Using MACE with MACE-MPA-0, we computed the lattice parameter a and lattice parameter b of 6 crystals of space group Cccm. The table summarizes the results.

```
crystal     a (Å)    b (Å)
NaBiS2      8.150  11.6756
SrGa2Se4    6.390  11.0200
HfCoNiSi2   5.285   9.6885
Mn2CdReGe2  5.449   9.5848
ZrHfTi2N4   6.251   8.8566
Al4CuAu     5.142   8.7673
```

As the lattice parameter b rises, the lattice parameter a mostly rises too, though not in every case. HfCoNiSi2 runs against this trend: its lattice parameter b is larger than that of ZrHfTi2N4 (9.6885 Å against 8.8566 Å), yet its lattice parameter a, at 5.285 Å, is smaller than the 6.251 Å of ZrHfTi2N4. In this set, the lattice parameter a is largest for NaBiS2 (8.150 Å) and smallest for Al4CuAu (5.142 Å).

As with all such calculations, it remains open whether all of these crystals can be made. Several exist only on paper.